Results for maximum atomic spin moments of crystals that contain oxygen

Below, 15 crystals that contain oxygen are listed together with their maximum atomic spin moments, which were obtained from rSCAN calculations in VASP. Prior to these calculations, all structures were relaxed with PBE. It should be kept in mind that the mean atomic mass is given by the formula alone.

```
crystal	max. spin moment of an atom (μB)	mean atomic mass (u)
NbFePb2O6 (Amm2)	4.11	66
VWO4 (Pmn2_1)	1.65	50
TiTaO4 (Cmmm)	0.57	49
NaCeO2 (I4_1/amd)	0.97	49
LaFeO3 (P3m1)	4.03	49
KLaMoO4 (I4mm)	1.43	48
TaNbV2O8 (Immm)	1.78	42
GaCuO2 (P3m1)	0.18	41
ZnCuO2 (Pmc2_1)	0.61	40
Sr2FeNiO6 (P4/mmm)	3.19	39
VCrO4 (Cmcm)	2.81	28
VCrO4 (Cmmm)	2.49	28
VCrO4 (Imma)	2.82	28
Ti3VO8 (P-4m2)	1.05	27
FeHO2 (C2/c)	4.00	22
```

The values show no evident connection between the mean atomic mass and the maximum atomic spin moment. The largest maximum atomic spin moment in the table is found for NbFePb2O6 (4.11 μB), the smallest for GaCuO2 (0.18 μB). A mean maximum atomic spin moment of 3.83 μB is found for the 4 crystals that contain iron, compared with 1.49 μB for the rest.

Some of these crystals exist only on paper, and calculations of this kind do not show whether all of them can be made.